# Calculated maximum gap near the Fermi level and maximum atomic spin moment of point defects in crystals that contain sulfur

For 14 point defects in crystals that contain sulfur, the maximum gap near the Fermi level and maximum atomic spin moment were calculated with LDA using CP2K. The results are given in the table. Atomic positions and cell parameters were taken from earlier relaxations with PBEsol.

\begin{tabular}{lrrrr}
\hline
crystal & crystal structure & defect & max. gap near the Fermi level (eV) & max. spin moment of an atom (μB) \\
\hline
Cs2MnS2 & Ibam & 12.5\% P & 0.449 & 4.56 \\
MnS & R-3m & O-doped, cell of 28 atoms & 0.580 & 4.37 \\
Mn2SeS & R-3m & Se vacancy, cell of 27 atoms & 0.662 & 4.31 \\
NaCrS2 & R-3m & Co-doped, cell of 28 atoms & 0.850 & 3.19 \\
CrAgS2 & R3m & Ag vacancy, cell of 27 atoms & 0.537 & 3.05 \\
Ga2CS & R3m & Ga vacancy (3-fold site), cell of 27 atoms & 0.288 & 0.76 \\
InPS4 & C2 & 5\% As, +0.75\% biaxial strain in the (100) plane & 1.165 & 0.75 \\
CsCSN & Pnma & B-doped, cell of 32 atoms & 3.805 & 0.57 \\
Al2SeS & – & Bi-doped, sheet, cell of 32 atoms & 1.228 & 0.52 \\
La2SO2 & P-3m1 & H interstitial, cell of 31 atoms & 2.136 & 0.40 \\
Na2H6SeSO10 & P1 & Na vacancy (site 1 of 2), cell of 39 atoms & 3.859 & 0.22 \\
AlGa5Se3S3 & – & Se-on-Ga antisite (next to 1 Al, 2 S and 1 Se), sheet, cell of 36 atoms & 1.415 & 0.21 \\
Al2CdS4 & I-4 & Al vacancy (site 1 of 2), cell of 34 atoms & 1.292 & 0.21 \\
Al2CS & R3m & S-on-C antisite, cell of 28 atoms & 1.078 & 0.00 \\
\hline
\end{tabular}

The maximum atomic spin moment ranges from 0.00 μB for the S-on-C antisite in Al2CS to 4.56 μB for Cs2MnS2 with 12.5% P. For most pairs of crystals in the table, the one with the larger maximum atomic spin moment has the smaller maximum gap near the Fermi level.

Although the maximum atomic spin moment of B-doped CsCSN (0.57 μB) is larger than that of the S-on-C antisite in Al2CS (0.00 μB), the maximum gap near the Fermi level of B-doped CsCSN (3.805 eV) is larger than that of the S-on-C antisite in Al2CS (1.078 eV). O-doped MnS and the Ga vacancy in Ga2CS also depart from the trend. O-doped MnS has the larger maximum atomic spin moment (4.37 μB against 0.76 μB) but the larger maximum gap near the Fermi level (0.580 eV against 0.288 eV). The 3 crystals that contain manganese have a mean maximum atomic spin moment of 4.41 μB, compared with 0.90 μB for the others.